Below are the calculated maximum atomic spin moment and density of states near the Fermi level of 7 point defects in crystals that contain silver. All values come from PBEsol calculations in the unnamed code.

```
crystal,crystal structure,defect,max. spin moment of an atom (μB),DOS within 0.4 eV of the Fermi level (states/eV per atom)
TaCr3Ag2S8,R-3m,"Ag-on-S antisite (next to 1 Ag, 2 Cr and 1 Ta), cell of 28 atoms",2.757,0.259
InAgSe2,P4/nmm,"Mn-doped, cell of 32 atoms",3.783,0.296
NiAg2O2,R-3m,25% N,0.347,0.339
Al2CoAg,P4/mmm,"Pb-doped, cell of 32 atoms",0.587,0.384
TiAg,P4/nmm,"Mn-doped, cell of 32 atoms",3.010,0.647
Co3Ag3Sb2,P4mm,12.5% Sn,1.557,0.892
Fe3Ag,Cu3Au type,"Ag vacancy, cell of 31 atoms",2.633,1.049
```

Of the crystals listed, the Ag vacancy in Fe3Ag has the highest density of states near the Fermi level (1.049 states/eV per atom) and the Ag-on-S antisite in TaCr3Ag2S8 the lowest (0.259 states/eV per atom). A plot of the density of states near the Fermi level against the maximum atomic spin moment would show no clear trend for this set.